## Films that contain tellurium: band gap and electron affinity

For each of 12 films that contain tellurium, band gap and electron affinity are given. These were obtained with PBE0@PBE, run in GPAW 26.7.0. A separate PBEsol relaxation preceded these calculations.

| crystal | crystal structure | film | band gap (eV) | electron affinity (eV) |
|---|---|---|---|---|
| CaPbTe2(11-20) | R-3m | 4.5 Å | 3.513 | 2.28 |
| GeTe(11-20) | R3m | 8.3 Å | 1.475 | 3.63 |
| ZnCd3HgTe5(010) | Cm | 4.5 Å | 3.279 | 2.81 |
| Zn2TeS(11-20) | R3m | 6.1 Å | 3.307 | 3.15 |
| CdTe(110) | zinc blende | 20.6 Å | 2.460 | 3.57 |
| Mg6Te5Se(10-10) | P-3m1 | 7.1 Å | 2.366 | 2.69 |
| ZnTe(10-10) | wurtzite | 3.7 Å | 3.786 | 2.46 |
| Ge2TeS(010) | Cm | 8.0 Å | 1.794 | 3.53 |
| ZnCdTe2(110) | I-42d | 4.5 Å | 3.616 | 2.62 |
| BaPbTe2(110) | – | 10 Å, Pb at the surface | 1.947 | 4.06 |
| MgZn2Te2Se(100) | Imm2 | 6.4 Å | 3.250 | 3.02 |
| Pb5Te2Se3(100) | C2/m | 12.7 Å | 1.952 | 3.43 |

A larger electron affinity mostly goes with a smaller band gap here. The trend is not followed by Zn2TeS(11-20) and Mg6Te5Se(10-10). The electron affinity of Zn2TeS(11-20) is larger (3.15 eV, against 2.69 eV for Mg6Te5Se(10-10)), while the band gap of Zn2TeS(11-20), at 3.307 eV, is larger than the 2.366 eV of Mg6Te5Se(10-10).